Crystals that contain carbon, calculated elastic constant C11, maximum zone-centre phonon frequency without LO shift, Poisson's ratio and elastic constant C13

For 12 crystals that contain carbon, elastic constant C11, maximum zone-centre phonon frequency without LO shift, Poisson's ratio and elastic constant C13 were calculated with PET-MAD-S 1.6 using UPET 0.3.1. The results are tabulated below.

```json
[
  {"crystal": "Ba2Li2CS", "structure": "P-6m2", "C11 (GPa)": 70.5, "max. phonon at Γ, no LO shift (cm⁻¹)": 420, "Poisson's ratio": 0.26, "C13 (GPa)": 24.67},
  {"crystal": "Si4PbC5", "structure": "R3m", "C11 (GPa)": 385.3, "max. phonon at Γ, no LO shift (cm⁻¹)": 890, "Poisson's ratio": 0.21, "C13 (GPa)": 69.65},
  {"crystal": "TiTaNbC3", "structure": "I4mm", "C11 (GPa)": 466.0, "max. phonon at Γ, no LO shift (cm⁻¹)": 655, "Poisson's ratio": 0.21, "C13 (GPa)": 75.02},
  {"crystal": "Hf4CN2", "structure": "I4/mmm", "C11 (GPa)": 440.4, "max. phonon at Γ, no LO shift (cm⁻¹)": 639, "Poisson's ratio": 0.19, "C13 (GPa)": 77.12},
  {"crystal": "NbVC2", "structure": "P4/mmm", "C11 (GPa)": 447.3, "max. phonon at Γ, no LO shift (cm⁻¹)": 620, "Poisson's ratio": 0.25, "C13 (GPa)": 92.33},
  {"crystal": "Zr2Si3C5", "structure": "R3m", "C11 (GPa)": 313.1, "max. phonon at Γ, no LO shift (cm⁻¹)": 841, "Poisson's ratio": 0.33, "C13 (GPa)": 95.12},
  {"crystal": "VGaC2", "structure": "R3m", "C11 (GPa)": 283.8, "max. phonon at Γ, no LO shift (cm⁻¹)": 784, "Poisson's ratio": 0.33, "C13 (GPa)": 100.67},
  {"crystal": "ZrVCN", "structure": "P4/mmm", "C11 (GPa)": 413.6, "max. phonon at Γ, no LO shift (cm⁻¹)": 616, "Poisson's ratio": 0.26, "C13 (GPa)": 114.11},
  {"crystal": "Hf2WCN2", "structure": "P3m1", "C11 (GPa)": 531.4, "max. phonon at Γ, no LO shift (cm⁻¹)": 712, "Poisson's ratio": 0.23, "C13 (GPa)": 116.34},
  {"crystal": "TaNbWC3", "structure": "I4mm", "C11 (GPa)": 465.4, "max. phonon at Γ, no LO shift (cm⁻¹)": 617, "Poisson's ratio": 0.30, "C13 (GPa)": 125.22},
  {"crystal": "NbVRuC", "structure": "P-6m2", "C11 (GPa)": 382.1, "max. phonon at Γ, no LO shift (cm⁻¹)": 635, "Poisson's ratio": 0.36, "C13 (GPa)": 168.15},
  {"crystal": "Nb4CN3", "structure": "P3m1", "C11 (GPa)": 212.6, "max. phonon at Γ, no LO shift (cm⁻¹)": 655, "Poisson's ratio": 0.45, "C13 (GPa)": 202.86}
]
```

The Poisson's ratio ranges from 0.19 for Hf4CN2 to 0.45 for Nb4CN3. In most cases, the elastic constant C13 increases as the Poisson's ratio does. Ba2Li2CS departs from this. Its Poisson's ratio is higher than that of Hf4CN2 (0.26 against 0.19), yet its elastic constant C13 is lower (24.67 GPa against 77.12 GPa). Likewise, Zr2Si3C5 combines a higher Poisson's ratio than Hf2WCN2 (0.33 versus 0.23) with a lower elastic constant C13 (95.12 GPa versus 116.34 GPa).